## Computed surface energy, mean nearest-neighbour distance, work function and density of states near the Fermi level for a set of films that contain cobalt

We calculated the surface energy, mean nearest-neighbour distance, work function and density of states near the Fermi level of 10 films that contain cobalt with PBEsol in GPAW. The results are collected in the table below.

| crystal | crystal structure | film | surface energy (J/m²) | mean nearest-neighbour distance (Å) | work function (eV) | DOS within 0.2 eV of the Fermi level (states/eV per atom) |
|---|---|---|---|---|---|---|
| CoCu2(111) | fluorite | 12.5 Å | 1.20 | 2.324 | 4.93 | 1.63 |
| CoNi2(0001) | P-3m1 | 18.0 Å | 2.22 | 2.437 | 5.03 | 1.23 |
| Ta3Co2Mo(110) | Fmm2 | 6.4 Å | 3.16 | 2.480 | 4.50 | 1.16 |
| CoCu(11-20) | R-3m | 4.9 Å | 2.33 | 2.372 | 4.53 | 1.00 |
| Fe3Co2Ni(100) | Cmmm | 3.8 Å | 2.56 | 2.383 | 4.88 | 0.89 |
| TiAlCo2(110) | P4/mmm | 4.1 Å | 2.10 | 2.394 | 4.59 | 0.89 |
| Al3CoNi2(10-10) | P-3m1 | 10.5 Å | 2.25 | 2.408 | 4.48 | 0.65 |
| CoNiSiGe(001) | P2_1 | 9.0 Å | 1.71 | 2.282 | 4.70 | 0.65 |
| CoNiSi2(001) | P2_1 | 4.4 Å | 1.58 | 2.270 | 4.81 | 0.54 |
| CoSi2(110) | fluorite | 11.3 Å | 1.97 | 2.294 | 4.95 | 0.46 |

Crystals with a larger mean nearest-neighbour distance mostly have a higher surface energy as well. This is a tendency, not a strict rule. The tendency does not hold for CoNi2(0001) and Fe3Co2Ni(100). For CoNi2(0001), the mean nearest-neighbour distance is 2.437 Å and the surface energy is 2.22 J/m². For Fe3Co2Ni(100), they are 2.383 Å and 2.56 J/m². So CoNi2(0001) has the larger mean nearest-neighbour distance but the lower surface energy. A further exception is CoCu2(111) compared with CoNiSiGe(001). The mean nearest-neighbour distance of CoCu2(111) is larger (2.324 Å versus 2.282 Å), while its surface energy is lower (1.20 J/m² versus 1.71 J/m²).